**Values of change in volume per atom, distance to the site's neighbours and substitution energy across point defects in crystals that contain gallium**

We ran PET-MAD-S 1.6 calculations in UPET on 12 point defects in crystals that contain gallium and collected their change in volume per atom, distance to the site's neighbours and substitution energy in the table below.

```
crystal      crystal structure                      defect  change in volume (%)  mean distance to neighbours (Å)  substitution energy (eV)
Ga2PN                     P3m1   S-doped, cell of 36 atoms                 0.041                             2.34                     -1.00
Al2Ga4SbAs5                 Pm  Te-doped, cell of 48 atoms                 0.182                             2.69                     -0.58
Ga2Se3                      Cc  Cl-doped, cell of 50 atoms                 0.563                             2.57                      0.03
Ga4In2Sb3P3               Pmm2  Zn-doped, cell of 24 atoms                -0.712                             2.57                      0.26
Ga3Te4                I4_1/amd  Sn-doped, cell of 28 atoms                 2.042                             3.02                      0.32
AlGa2Sb2As                P2_1  Zn-doped, cell of 24 atoms                -0.373                             2.59                      0.36
GaAlSb2                    R3m  Ge-doped, cell of 28 atoms                 0.171                             2.69                      0.80
AlGa2SbAs2                P3m1  Cd-doped, cell of 24 atoms                 1.355                             2.64                      0.81
Al3Ga4As7                   Cm  Be-doped, cell of 28 atoms                -2.078                             2.29                      0.83
AlGaIn2Sb4                P3m1  Pb-doped, cell of 32 atoms                 0.902                             2.91                      0.85
GaAlAs2                    R3m  Ge-doped, cell of 28 atoms                 0.152                             2.41                      1.45
Ga3In3As4P2               C222   C-doped, cell of 24 atoms                -3.933                             2.14                      2.90
```

Of all the entries, Sn-doped Ga3Te4 has the largest change in volume per atom, at 2.042 %, and C-doped Ga3In3As4P2 has the smallest, at -3.933 %. On the whole, the distance to the site's neighbours goes up as the change in volume per atom goes up. Expect some exceptions. Take S-doped Ga2PN (change in volume per atom 0.041 %, distance to the site's neighbours 2.34 Å) and Zn-doped Ga4In2Sb3P3 (change in volume per atom -0.712 %, distance to the site's neighbours 2.57 Å). The first has the larger change in volume per atom, but its distance to the site's neighbours is smaller, which goes against the trend. If we take only the 3 crystals that contain phosphorus, the change in volume per atom averages -1.535 %. Over the remaining crystals it averages 0.324 %. Defects are neutral throughout, and each energy is for atoms exchanged with the pure elements.